For 8 crystals of the Cu3Au type, the table gives the Debye temperature, volume per atom and elastic constant C12 obtained from LDA calculations in VASP 6.6.1.

```
crystal  elastic Debye temperature (K)  volume per atom (Å³)  C12 (GPa)
Pt3Pb                           218.11                16.581     195.50
Fe3Ag                           422.27                11.989     125.91
LaGe3                           310.61                20.640      58.22
YIn3                            239.03                23.007      48.67
LaSn3                           234.68                25.930      52.44
Ag3Hg                           201.97                17.023     116.88
VZn3                            449.50                12.886     113.80
Al3Rh                           434.10                13.921     119.13
```

Of all entries, LaSn3 shows the largest volume per atom and Fe3Ag the smallest, with 25.930 Å³ and 11.989 Å³ respectively. The elastic constant C12 and the volume per atom tend to move in opposite directions: crystals with a higher elastic constant C12 mostly show a smaller volume per atom. With an elastic constant C12 of 195.50 GPa, Pt3Pb exceeds VZn3 (113.80 GPa) in this respect, yet the volume per atom of Pt3Pb, 16.581 Å³, is larger than that of VZn3, 12.886 Å³.